For 8 crystals that contain gallium, we compute the band gap, density and volume per atom with LDA, using VASP, and collect the results in the table below. The column for mean atomic mass needs no calculation, since the formula alone determines it.

| crystal | structure | mean atomic mass (u) | band gap (eV) | density (g/cm³) | volume per atom (Å³) |
|---|---|---|---|---|---|
| Lu2GaBiO6 | P-6m2 | 72.46 | 1.347 | 8.85 | 13.599 |
| Mn6GaCuN2 | Fm-3m | 49.09 | 0.000 | 8.21 | 9.926 |
| GaAuC2O6 | R-3 | 38.67 | 1.355 | 6.21 | 10.345 |
| Ga4Sb3As | Pmm2 | 89.89 | 0.000 | 5.67 | 26.340 |
| GaInAs2 | P3m1 | 83.60 | 0.000 | 5.61 | 24.760 |
| TaGaCd2P4 | Pmm2 | 74.92 | 0.000 | 5.54 | 22.457 |
| Y2GaInS6 | P-6m2 | 55.47 | 0.259 | 4.06 | 22.691 |
| Sc2GaPO7 | Cm | 27.51 | 4.540 | 3.90 | 11.710 |

Most crystals follow one pattern here: the higher the mean atomic mass, the larger the volume per atom. The trend breaks for Mn6GaCuN2 and Sc2GaPO7. Although the mean atomic mass of Mn6GaCuN2 is higher (49.09 u, compared with 27.51 u for Sc2GaPO7), the volume per atom of Mn6GaCuN2 is smaller (9.926 Å³, compared with 11.710 Å³). Averaged over the 3 crystals that contain oxygen, the volume per atom is 11.885 Å³. For the remaining crystals, the mean is 21.235 Å³.